### Computed substitution energy and change in volume per atom of point defects in crystals that contain hafnium

The following table collects the calculated substitution energy and change in volume per atom of 10 point defects in crystals that contain hafnium. The calculations were carried out in the unnamed code at the PBE level.

```
crystal     crystal structure                                                               defect  substitution energy (eV)  change in volume (%)
Ba2SrHf3O9               Cmmm                                            N-doped, cell of 30 atoms                       5.4                  0.41
ZrHfCN                    R3m                                           Mo-doped, cell of 28 atoms                       2.4                 -1.06
Hf3O                     R-3c                                            F-doped, cell of 32 atoms                       2.2                  0.69
Zr2HfTiSi4                 Pm                                            W-doped, cell of 32 atoms                       2.0                 -1.65
HfSi5C6                    Pm                                            B-doped, cell of 24 atoms                       1.7                  1.89
Hf3Ti2N5                 C2/m                                            C-doped, cell of 30 atoms                       1.1                  0.47
HfAl2                P6_3/mmc                                           Ta-doped, cell of 36 atoms                       0.7                 -0.81
HfTa2C3                  Immm                                           Zr-doped, cell of 30 atoms                      -0.6                  0.98
Zr2Hf2N3                  R3m  O-doped, −0.8% biaxial strain in the (0001) plane, cell of 28 atoms                      -1.5                  0.05
Hf5C2N3                  R-3m                                            O-doped, cell of 30 atoms                      -1.6                  0.25
```

The largest change in volume per atom in the table belongs to B-doped HfSi5C6, with 1.89 %, and the smallest to W-doped Zr2HfTiSi4, with -1.65 %. Within this table, the change in volume per atom and the substitution energy show no clear relation.

Each defect is neutral, and its energy is computed for atoms exchanged with the pure elements.